### The elastic constant C13 and mean nearest-neighbour distance of crystals that contain selenium

Calculations with LDA, performed in CP2K, provide the elastic constant C13 and mean nearest-neighbour distance of 12 crystals that contain selenium, which are shown in the table.

| crystal | C13 (GPa) | mean nearest-neighbour distance (Å) |
|---|---|---|
| ZnGeSe2 (R-3m) | 56.3 | 2.662 |
| Cd3SeS2 (I-4m2) | 54.7 | 2.533 |
| GaInSe3 (R32) | 47.3 | 2.598 |
| Hg5Se2S3 (R3m) | 45.5 | 2.546 |
| GeSb2Te2Se2 (R3m) | 30.1 | 2.844 |
| GeSnSeS (P3m1) | 22.0 | 2.614 |
| Sn2TeSeS2 (P3m1) | 19.5 | 2.678 |
| Mo2TeSe2S (R3m) | 17.8 | 2.509 |
| Ti2Se3S (P3m1) | 17.5 | 2.470 |
| In4TeSe2S (P3m1) | 15.4 | 2.648 |
| In2SeS (P-3m1) | 15.4 | 2.566 |
| Pb2SeS (P3m1) | 3.7 | 2.867 |

No clear connection between the mean nearest-neighbour distance and the elastic constant C13 can be seen among these crystals. The crystals ZnGeSe2 and In4TeSe2S have nearly the same mean nearest-neighbour distance (2.662 Å and 2.648 Å), but clearly different values of elastic constant C13 (56.3 GPa and 15.4 GPa). The mean nearest-neighbour distance ranges from 2.470 Å for Ti2Se3S to 2.867 Å for Pb2SeS.